## Computed density of states near the Fermi level, net spin moment per atom and degree of spin polarisation near the Fermi level of crystals that contain ruthenium

For 9 crystals that contain ruthenium I ran PBE calculations in Quantum ESPRESSO. The table gives the resulting density of states near the Fermi level, net spin moment per atom and degree of spin polarisation near the Fermi level. I relaxed all crystal structures with PBEsol before these calculations.

```
crystal,structure,DOS within 0.2 eV of the Fermi level (states/eV per atom),net moment per atom (μB),degree of spin polarisation (%)
Sr2RuBiO6,P4/mmm,0.32,0.20,66
Co2Cu2Ru,I4/mmm,0.98,0.65,35
CoRu5,P-6m2,0.89,0.19,3
ZrRu2N3,I4/mmm,0.52,0.21,8
Co2Rh2Ru,I4/mmm,1.14,0.75,21
RuPbO3,cubic perovskite,0.53,0.30,9
Co8NiRu,P3m1,0.91,1.31,49
ScRuBi2O6,P4/mmm,0.34,0.12,37
TiRuBi2O6,P4/mmm,0.45,0.04,16
```

Of all entries, Co8NiRu has the largest net spin moment per atom (1.31 μB) and TiRuBi2O6 the smallest (0.04 μB). Crystals with a larger net spin moment per atom mostly have a higher density of states near the Fermi level too.

One exception: Sr2RuBiO6 has a larger net spin moment per atom than TiRuBi2O6, 0.20 μB against 0.04 μB, but its density of states near the Fermi level is lower, 0.32 states/eV per atom against 0.45 states/eV per atom. The 4 crystals that contain cobalt have a mean net spin moment per atom of 0.72 μB. The others average 0.17 μB.

Not all of these crystals are known to be makeable. Some are only hypothetical, and calculations like these do not settle the question.